Table of densities of states near the Fermi level for crystals of space group R3m

The table lists the densities of states near the Fermi level of 7 crystals of space group R3m, calculated with HSE06 in the unnamed plane-wave code. Structures were not relaxed with the method used here but earlier, with r2SCAN. Mean atomic masses come straight from the formula, not from the calculations.

| crystal | mean atomic mass (u) | DOS within 0.2 eV of the Fermi level (states/eV per atom) |
|---|---|---|
| Ga2In2Sb3As | 101.2 | 0.04 |
| NbSiC2 | 36.3 | 0.35 |
| TiN | 30.9 | 0.11 |
| Ga2In2AsN3 | 60.8 | 0.06 |
| VSiC2 | 25.8 | 0.32 |
| WSiC2 | 59.0 | 0.31 |
| MoSiC2 | 37.0 | 0.26 |

In most cases, a crystal with a higher mean atomic mass has a lower density of states near the Fermi level. Compare WSiC2 with TiN. The mean atomic mass of WSiC2 is higher (59.0 u against 30.9 u), while its density of states near the Fermi level is higher (0.31 states/eV per atom against 0.11 states/eV per atom). Averaged over the 4 crystals that contain carbon, the density of states near the Fermi level is 0.31 states/eV per atom, compared with 0.07 states/eV per atom for the rest. At the top of the range of density of states near the Fermi level is NbSiC2 with 0.35 states/eV per atom. At the bottom is Ga2In2Sb3As with 0.04 states/eV per atom.